Crystals of space group R-3m: minimum direct gaps

I calculated the minimum direct gaps of 6 crystals of space group R-3m with HSE06+D3(BJ)-ATM, running the unnamed code, and set out the values in the table below. I did not relax the structures with the method used for the properties but beforehand, with PBE. The mean atomic mass in the table is not a result of the calculations. It follows directly from the chemical formula. Whether all of these crystals can be synthesised is not something these calculations reveal, and some of them exist only on paper.

<table>
<tr><th>crystal</th><th>mean atomic mass (u)</th><th>minimum direct gap (eV)</th></tr>
<tr><td>LaTaP2Cl2</td><td>75.5</td><td>0.3</td></tr>
<tr><td>LaY4N5</td><td>56.5</td><td>1.3</td></tr>
<tr><td>Y2ScInN4</td><td>49.2</td><td>2.6</td></tr>
<tr><td>Y2ScGaN4</td><td>43.6</td><td>2.5</td></tr>
<tr><td>Y2ScAlN4</td><td>38.2</td><td>2.4</td></tr>
<tr><td>Mg3ZnO4</td><td>25.3</td><td>4.9</td></tr>
</table>

A larger minimum direct gap goes, in most cases, with a lower mean atomic mass. I note an exception in Y2ScInN4 and Y2ScAlN4. Although Y2ScInN4 has a larger minimum direct gap (2.6 eV) than Y2ScAlN4 (2.4 eV), its mean atomic mass of 49.2 u is higher than the 38.2 u found for Y2ScAlN4. Of the crystals in the table, Mg3ZnO4 has the largest minimum direct gap, 4.9 eV, and LaTaP2Cl2 the smallest, 0.3 eV. Along Y2ScAlN4 2.4 eV, Y2ScGaN4 2.5 eV, Y2ScInN4 2.6 eV, with one element replaced by the next one down its group each time, the minimum direct gap increases without interruption.